This page collects calculated values of outward shift of the neighbours, density of states near the Fermi level and defect formation energy for 7 nickel vacancies. All calculations were carried out in the unnamed plane-wave code with PBEsol.

| crystal | crystal structure | defect | mean outward shift of neighbours (Å) | DOS within 0.4 eV of the Fermi level (states/eV per atom) | defect formation energy (eV) |
|---|---|---|---|---|---|
| CoNiSi4 | C2/m | Ni vacancy, cell of 35 atoms | -0.09 | 0.2 | 2.579 |
| NiPdGe2 | Pmn2_1 | Ni vacancy, cell of 31 atoms | -0.02 | 0.3 | 1.316 |
| Al5Ni3 | C2/m | Ni vacancy (site 1 of 2), cell of 31 atoms | 0.01 | 0.4 | 1.070 |
| ZnNi2Ge | Heusler | Ni vacancy, cell of 31 atoms | -0.08 | 0.5 | 0.336 |
| NiPd2RuGe2 | P-4m2 | Ni vacancy, cell of 23 atoms | -0.14 | 0.5 | 0.120 |
| SrNi2Ge | P6_3/mmc | Ni vacancy, cell of 31 atoms | 0.00 | 0.6 | 0.648 |
| La2InNi2 | P4/mbm | Ni vacancy, cell of 29 atoms | 0.04 | 0.7 | 0.430 |

- A higher density of states near the Fermi level usually goes with a lower defect formation energy in this table.
- The Ni vacancy in La2InNi2 and the Ni vacancy in NiPd2RuGe2 run counter to this tendency. The Ni vacancy in La2InNi2 has the higher density of states near the Fermi level of the two, 0.7 states/eV per atom against 0.5 states/eV per atom, but a higher defect formation energy, 0.430 eV against 0.120 eV.
- Of all entries, the Ni vacancy in CoNiSi4 shows the highest defect formation energy (2.579 eV). At the other end stands the Ni vacancy in NiPd2RuGe2, with 0.120 eV.

The defect energies are for neutral defects, with atoms exchanged with the pure elements.